**Crystals of space group P3m1: minimum optical phonon frequency and formation energy**

Using GPAW 26.7.0 with PBE, the minimum optical phonon frequency and formation energy were calculated for 6 crystals of space group P3m1. The table below shows what came out. The column with the mean atomic mass is different from the others, because it depends only on the formula and not on any calculation.

\begin{tabular}{lrrr}
\hline
crystal & mean atomic mass (u) & min. optical phonon at Γ (cm⁻¹) & formation energy (eV/atom) \\
\hline
YGaP2 & 55 & 47 & -0.628 \\
Na3Li3Bi2 & 63 & 32 & -0.418 \\
LaAgSO & 74 & 15 & -1.740 \\
ZnCd3Se4 & 90 & 29 & -0.630 \\
MgHgSe2 & 96 & 35 & -0.737 \\
CuAuSnBi & 147 & 67 & -0.052 \\
\hline
\end{tabular}

Of all the crystals in the table, CuAuSnBi has the highest formation energy, at -0.052 eV/atom, and LaAgSO has the lowest formation energy, at -1.740 eV/atom. As a rule, crystals with a higher formation energy also have a higher minimum optical phonon frequency, though the rule does not hold in every case. Na3Li3Bi2 does not follow this pattern. Its formation energy of -0.418 eV/atom is higher than the -0.628 eV/atom of YGaP2, yet its minimum optical phonon frequency, 32 cm⁻¹, is lower than that of YGaP2 (47 cm⁻¹).